## Table of mean nearest-neighbour distance, density of states near the Fermi level, surface energy and work function for films that contain tungsten

The table below lists the mean nearest-neighbour distance, density of states near the Fermi level, surface energy and work function of 7 films that contain tungsten, calculated with LDA in SIESTA 5.4.2.

| crystal | crystal structure | film | mean nearest-neighbour distance (Å) | DOS within 0.2 eV of the Fermi level (states/eV per atom) | surface energy (J/m²) | work function (eV) |
|---|---|---|---|---|---|---|
| TaW2(001) | Fmmm | 13.5 Å | 2.6930 | 0.581 | 3.8 | 4.71 |
| WMo2(001) | Fmmm | 13.3 Å | 2.6592 | 0.757 | 3.4 | 4.53 |
| W2Mo(001) | Fmmm | 6.7 Å | 2.6524 | 0.894 | 3.9 | 4.88 |
| Nb2WMo2(100) | C2/m | 13.0 Å | 2.6468 | 0.650 | 3.2 | 3.52 |
| WP(100) | Pnma | 11.4 Å | 2.4318 | 0.463 | 2.8 | 4.98 |
| IrWO4(010) | Cmmm | 10.0 Å | 1.9423 | 0.387 | 1.5 | 4.73 |
| WO2(100) | rutile | 4.9 Å | 1.9269 | 0.515 | 2.5 | 6.29 |

- The highest density of states near the Fermi level in the table is found for W2Mo(001) (0.894 states/eV per atom), and the lowest density of states near the Fermi level for IrWO4(010) (0.387 states/eV per atom).
- On the whole, density of states near the Fermi level increases along with surface energy: where the surface energy is higher, the density of states near the Fermi level is usually higher too.
- Exceptions exist, such as TaW2(001) compared with WMo2(001). The surface energy of TaW2(001) (3.8 J/m²) is higher than that of WMo2(001) (3.4 J/m²), but its density of states near the Fermi level (0.581 states/eV per atom) is lower than 0.757 states/eV per atom.
- The mean density of states near the Fermi level is 0.767 states/eV per atom for the 3 crystals that contain molybdenum and 0.486 states/eV per atom for all others in the table.